This table holds the formation energy, density of states near the Fermi level and Fermi velocity of 14 crystals with the zinc-blende structure, calculated with PBE in CP2K.

```
crystal  formation energy (eV/atom)  DOS within 0.2 eV of the Fermi level (states/eV per atom)  mean Fermi velocity (×10⁵ m/s)
NaS                           −0.11                                                      3.029                            1.17
TiS                           −1.00                                                      1.326                            2.58
PdSe                          −0.07                                                      0.950                            5.95
AgSe                           0.09                                                      0.939                            4.80
NiSb                           0.27                                                      0.863                            6.57
PdSb                           0.05                                                      0.790                            7.46
TaN                           −0.77                                                      0.625                            3.88
NiGe                           0.29                                                      0.550                            7.53
LuS                           −1.53                                                      0.489                            6.01
BiAs                           0.23                                                      0.469                            5.95
BiP                            0.34                                                      0.445                            5.64
PtGe                          −0.16                                                      0.443                            9.09
PtSi                          −0.35                                                      0.417                            9.35
TaC                           −0.19                                                      0.351                            7.03
```

Set side by side, the Fermi velocities and formation energies of these crystals show no clear pattern. For PdSe I get a Fermi velocity of 5.95 ×10⁵ m/s and for LuS one of 6.01 ×10⁵ m/s, so nearly the same. Their formation energies, −0.07 eV/atom and −1.53 eV/atom, are clearly apart.